The table listed the mean nearest-neighbour distance, estimated Vickers hardness and band gap of 18 crystals of three elements, calculated with PBE in CP2K 2026.2.

| crystal | structure | mean nearest-neighbour distance (Å) | estimated Vickers hardness (GPa) | band gap (eV) |
|---|---|---|---|---|
| Al3InSb4 | P-43m | 2.728 | 4.1 | 0.79 |
| Al2InSb3 | P3m1 | 2.723 | 3.9 | 0.43 |
| Al3SbAs2 | I-4m2 | 2.536 | 5.5 | 1.11 |
| SiGe2Sn | P-4m2 | 2.525 | 5.7 | 0.00 |
| Al2InAs3 | P3m1 | 2.512 | 5.2 | 0.60 |
| SiGe7Sn2 | R3m | 2.512 | 5.5 | 0.00 |
| Si2GeSn | Fmm2 | 2.477 | 4.9 | 0.00 |
| Si5Ge6Sn | C2 | 2.447 | 7.6 | 0.46 |
| Si6Ge5Sn | P31m | 2.445 | 7.9 | 0.24 |
| Si4Ge5Sn | Cm | 2.439 | 7.5 | 0.30 |
| Al3InP4 | P-43m | 2.416 | 6.6 | 1.85 |
| Al4AsP3 | Amm2 | 2.397 | 7.0 | 1.43 |
| In3AsN2 | I-4m2 | 2.307 | 4.1 | 0.00 |
| B2SbP | P-4m2 | 2.082 | 17.0 | 0.65 |
| GaB3P4 | P-43m | 2.060 | 15.7 | 0.46 |
| SiSnC2 | I-42d | 1.984 | 19.7 | 1.44 |
| SiGe5N8 | F-43m | 1.909 | 25.6 | 1.83 |
| AlB2N3 | I-4m2 | 1.656 | 33.8 | 3.25 |

No crystal in the table exceeded AlB2N3 in estimated Vickers hardness, which came to 33.8 GPa, and none fell below Al2InSb3, at 3.9 GPa. The crystals with the higher estimated Vickers hardness generally had the smaller mean nearest-neighbour distance.

An exception was SiGe2Sn: its estimated Vickers hardness of 5.7 GPa was higher than the 4.1 GPa of In3AsN2, yet its mean nearest-neighbour distance, 2.525 Å, was larger than that of In3AsN2, 2.307 Å. A mean estimated Vickers hardness of 22.2 GPa was found for the 3 crystals that contain boron, compared with 8.1 GPa for the remainder.

The band gaps from PBE were likely to be smaller than measured ones, which is usual for this method.